Each row is one of 10 carbon-doped crystals, and the columns give the change in volume per atom, substitution energy and distance to the site's neighbours. The numbers are calculated, using PET-OMat-S as implemented in UPET.

| crystal | crystal structure | defect | change in volume (%) | substitution energy (eV) | mean distance to neighbours (Å) |
|---|---|---|---|---|---|
| ZnAlNO | Pca2_1 | C-doped, cell of 32 atoms | 1.155 | 4.2 | 1.94 |
| YScInN3 | Cm | C-doped, cell of 24 atoms | 0.995 | 3.3 | 2.36 |
| Ge3N4 | P6_3/m | C-doped, cell of 28 atoms | 1.153 | 2.5 | 1.91 |
| YSc2InN4 | I-4m2 | C-doped, cell of 32 atoms | 0.726 | 3.5 | 2.34 |
| MoN | P6_3/mmc | C-doped, cell of 32 atoms | 0.235 | 0.4 | 2.17 |
| BN | zinc blende | C-doped, cell of 54 atoms | 0.720 | 4.2 | 1.57 |
| SiGe | P3m1 | C-doped, cell of 36 atoms | -3.895 | 1.3 | 2.01 |
| TaNbN2 | P-6 | C-doped, cell of 36 atoms | 0.249 | 1.7 | 2.16 |
| AlN | wurtzite | C-doped, cell of 36 atoms | 1.450 | 4.5 | 1.93 |
| V3Ga3N8 | Pm | C-doped, cell of 28 atoms | 0.457 | 3.1 | 1.92 |

In general, a higher substitution energy comes with a larger change in volume per atom in this table, with some exceptions. One pair that breaks the pattern is C-doped BN and C-doped Ge3N4. The substitution energy of C-doped BN is 4.2 eV and that of C-doped Ge3N4 is 2.5 eV, yet the change in volume per atom of C-doped BN, 0.720 %, is smaller than the 1.153 % of C-doped Ge3N4. Of all the crystals here, C-doped AlN has the largest change in volume per atom, at 1.450 %, and C-doped SiGe has the smallest, at -3.895 %. The defects are neutral, and their energies are for atoms exchanged with the pure elements.